# Crystals of 5 elements: volume per atom, effective electron mass, effective hole mass and band gap

Below are 16 crystals of 5 elements. For each, the table gives volume per atom, effective electron mass, effective hole mass and band gap, calculated with PBEsol in VASP 6.6.1.

```
crystal         structure  volume per atom (Å³)  electron mass (mₑ)  hole mass (mₑ)  band gap (eV)
MgZnCdHgS4             P3                  22.9                 0.1            0.36          1.046
CuAg2Se3C3N3           Cm                  22.5                 0.4            0.51          1.661
KLiTaNbSe6             R3                  23.7                 0.4            0.70          0.415
Hf4SiGeSn2O16       P-4m2                  12.0                 0.5            1.47          3.180
Mg2GeSnAs2P2           C2                  24.7                 0.1            0.22          1.039
MgZnGaCuS4            I-4                  19.5                 0.2            0.55          1.484
Mg2ZnCd3Te2Se4         Cm                  28.4                 0.1            0.28          0.781
BaAg2GeSeS3            Cm                  23.5                 0.2            0.47          0.322
NaLiTaNbSe6            R3                  22.6                 0.4            0.39          0.384
Zr6SnPbO8F12        F-43m                  11.5                 1.0            0.86          2.394
YSc2Ga4InN8         I-4m2                  13.3                 0.2            1.47          1.456
Al2GaInSbAs3         Amm2                  25.6                 0.1            0.11          0.438
HfSiGeSnO8             Pm                  10.4                 0.3            1.71          1.968
Al2Ga2SbAs2P         Ama2                  23.5                 0.1            0.17          0.657
MgZnSiGeN4             P1                  11.0                 0.3            1.34          2.945
ScAl2GaIn2N6           Cm                  12.8                 0.2            1.98          1.601
```

Compare the two ends. Mg2ZnCd3Te2Se4 shows the largest volume per atom, 28.4 Å³. HfSiGeSnO8 shows the smallest volume per atom, 10.4 Å³. As a rule, a larger volume per atom goes with a smaller effective hole mass. Some crystals may not follow it. KLiTaNbSe6 goes against this. Its volume per atom is larger than that of NaLiTaNbSe6, 23.7 Å³ against 22.6 Å³. Yet its effective hole mass is larger: 0.70 mₑ against 0.39 mₑ. This is not the only exception. ScAl2GaIn2N6 has a larger volume per atom than MgZnSiGeN4, at 12.8 Å³ against 11.0 Å³. But the effective hole mass of ScAl2GaIn2N6 is larger than that of MgZnSiGeN4: 1.98 mₑ compared with 1.34 mₑ. A mean volume per atom of 11.1 Å³ holds for the 3 crystals that contain silicon. The remaining crystals average 21.1 Å³.